We calculated the band gaps of 9 crystals that contain zirconium. The method was PBEsol, and the runs were done in PySCF. One point on the geometry. The structures come from an earlier relaxation with PBE. The mean atomic mass is the exception among the columns. It follows from the formula alone.

| crystal | structure | band gap (eV) | mean atomic mass (u) |
|---|---|---|---|
| ZrTiSn2O6 | P4mm | 1.481 | 47.3 |
| ZrHfN2 | P-6m2 | 0.000 | 74.4 |
| Rb2ZrCl6 | Fm-3m | 3.543 | 52.8 |
| Zr3Ru2WSi3 | Amm2 | 0.000 | 82.7 |
| ZrNbN2 | P4/mmm | 0.000 | 53.0 |
| ZrHfSi2O8 | I-4m2 | 4.527 | 37.8 |
| ZrO2 | P4_2/nmc | 3.991 | 41.1 |
| Zr2SnPbO6 | P4/mmm | 1.962 | 60.4 |
| Sr2ZrTiO6 | P4/mmm | 1.734 | 41.0 |

Take the 5 crystals that contain oxygen as one group. Their band gap averages 2.739 eV. Everything else averages 0.886 eV. Put the band gap next to the mean atomic mass. Where the band gap is larger, the mean atomic mass is mostly lower. Compare Rb2ZrCl6 with Sr2ZrTiO6. The band gap is 3.543 eV for Rb2ZrCl6 and 1.734 eV for Sr2ZrTiO6. The mean atomic mass is 52.8 u for Rb2ZrCl6 and 41.0 u for Sr2ZrTiO6. So here the trend breaks, since the mean atomic mass of Rb2ZrCl6 is higher. With PBEsol, the calculated band gaps usually come out smaller than measured.